Table of density and volume per atom for crystals that contain arsenic

I have now computed density and volume per atom for 8 crystals that contain arsenic with PBEsol, running VASP 6.6.1, and the results are collected in the following table. The mean atomic mass in the table is not a calculated result. It follows directly from the formula of each crystal.

```
crystal               mean atomic mass (u)  density (g/cm³)  volume per atom (Å³)
TiAlIn2SbAs3 (Cm)                     81.4            5.088                26.558
Ga2In3As4P (R3m)                      81.5            5.316                25.444
Al5SbAs5P (Cm)                        55.2            3.913                23.416
Ga3SbAs2P2 (Cm)                       67.8            5.170                21.789
Pt4SbAs7 (R3)                        118.9           10.704                18.442
AlGa2In5As2N6 (Imm2)                  60.9            6.169                16.393
Ta3Nb3As2P4 (Cm)                      91.3            9.457                16.026
Al6InAs2N5 (Imm2)                     35.5            4.263                13.816
```

I find the highest density for Pt4SbAs7, at 10.704 g/cm³, and the lowest density for Al5SbAs5P, at 3.913 g/cm³. I see a general tendency for a higher mean atomic mass to go with a higher density. I note an exception in TiAlIn2SbAs3 compared with AlGa2In5As2N6: its mean atomic mass is higher (81.4 u versus 60.9 u), while its density is lower (5.088 g/cm³ versus 6.169 g/cm³). I find TiAlIn2SbAs3 to be the less dense crystal despite its heavier atoms. Each atom takes up more room (26.558 Å³ for TiAlIn2SbAs3, 16.393 Å³ for AlGa2In5As2N6), and because density is the mean atomic mass divided by the volume per atom, the extra room outweighs the extra mass. The mean density differs between the two groups, at 4.858 g/cm³ for the 4 crystals that contain aluminium and 7.662 g/cm³ for all others.